# Overview of Fermi velocity and degree of spin polarisation near the Fermi level for crystals of two elements

You'll find 7 crystals of two elements listed below together with their Fermi velocity and degree of spin polarisation near the Fermi level, each calculated with PBE using CP2K. The crystal structures themselves come from an earlier relaxation with PBEsol.

| crystal | mean Fermi velocity (×10⁵ m/s) | degree of spin polarisation (%) |
|---|---|---|
| FeMo (Cmme) | 4.568 | 4.45 |
| CrAs (NiAs type) | 4.470 | 26.39 |
| CoPd (R-3m) | 3.708 | 73.33 |
| CoRh (R-3m) | 3.576 | 14.86 |
| Fe2Ni (Immm) | 3.430 | 58.69 |
| TiAu (Pmma) | 3.198 | 17.66 |
| Co3Mo (Cu3Au type) | 2.606 | 6.70 |

Of all the crystals here, CoPd has the highest degree of spin polarisation near the Fermi level (73.33 %) and FeMo the lowest (4.45 %). The Fermi velocity does not follow the degree of spin polarisation near the Fermi level in any clear way in this set.